Table of density and volume per atom for crystals of space group I-42m that contain antimony

The table below lists density and volume per atom for 9 crystals of space group I-42m that contain antimony, calculated with PBEsol in Quantum ESPRESSO. The mean atomic mass is fixed by the formula and is not an output of the calculations.

| crystal | density (g/cm³) | mean atomic mass (u) | volume per atom (Å³) |
|---|---|---|---|
| AlGaBi2Sb4 | 5.906 | 125.21 | 35.21 |
| AlIn3Sb4 | 5.397 | 107.31 | 33.02 |
| AlGaIn2Sb4 | 5.340 | 101.67 | 31.62 |
| Al3GaSb4 | 4.574 | 79.71 | 28.94 |
| Cu3SbSe4 | 5.904 | 78.54 | 22.09 |
| Al4Sb3As | 4.145 | 68.52 | 27.45 |
| LiHf2SbO6 | 7.588 | 58.17 | 12.73 |
| Cu3SbS4 | 4.848 | 55.08 | 18.87 |
| TaSbO4F2 | 5.648 | 50.59 | 14.87 |

On the whole, the mean atomic mass rises with the volume per atom: where the volume per atom is larger, the mean atomic mass is mostly higher too. The tendency does not hold for Al4Sb3As and Cu3SbSe4. Although Al4Sb3As has the larger volume per atom, 27.45 Å³ compared with 22.09 Å³, its mean atomic mass of 68.52 u is lower than the 78.54 u of Cu3SbSe4. The largest volume per atom in the table belongs to AlGaBi2Sb4 (35.21 Å³), the smallest to LiHf2SbO6 (12.73 Å³).